Table of mean nearest-neighbour distance and density, calculated with r2SCAN in the unnamed code, covering 11 crystals of three elements.

```
crystal         structure  mean nearest-neighbour distance (Å)  density (g/cm³)
TiGeO4               Pmmm                                 1.91            5.165
MgZn3O4              P3m1                                 1.97            4.999
La5As4P              Immm                                 3.08            5.783
Ag5SbS4            Cmc2_1                                 2.49            6.168
VIr2W                Imma                                 2.56           17.896
NaGeI3   cubic perovskite                                 3.16            3.961
Ga3AlN4              Amm2                                 1.90            5.218
Sn2Se3S              Fmm2                                 2.57            5.583
TiTaSi              P-62m                                 2.57            9.092
Mg4SiGe            P4/mmm                                 2.75            2.565
Zn7CuO8              Amm2                                 1.96            5.759
```

No clear trend links the density to the mean nearest-neighbour distance here. Similar mean nearest-neighbour distance, different density: VIr2W has 2.56 Å and 17.896 g/cm³, TiTaSi has 2.57 Å and 9.092 g/cm³.